In this section we look at 7 selenium-doped crystals, whose maximum atomic spin moment and gap between filled and empty levels were calculated with PBEsol in CP2K and are given in the table below. The starting point for these calculations was a set of structures already relaxed with r2SCAN.

| crystal | crystal structure | defect | max. spin moment of an atom (μB) | gap between filled and empty levels (eV) |
|---|---|---|---|---|
| KFeCl4 | P2_1/c | Se-doped, cell of 24 atoms | 3.902 | 0.3 |
| LaBr3 | P6_3/m | Se-doped, cell of 24 atoms | 0.800 | 0.5 |
| Cs3RbBr4 | Im-3m | Se-doped, cell of 32 atoms | 0.911 | 0.0 |
| BaBr2 | Pnma | Se-doped, cell of 24 atoms | 0.893 | 0.6 |
| CuCSN | P6_3mc | Se-doped, cell of 32 atoms | 0.538 | 0.0 |
| K2BrCl | R-3m | Se-doped, cell of 28 atoms | 0.942 | 0.2 |
| SrF2 | fluorite | Se-doped, cell of 24 atoms | 0.869 | 0.0 |

The maximum atomic spin moment is largest for Se-doped KFeCl4, where it reaches 3.902 μB, and smallest for Se-doped CuCSN, where it comes to 0.538 μB. For these crystals, knowing the maximum atomic spin moment tells us little about the gap between filled and empty levels, since the two are not clearly related here.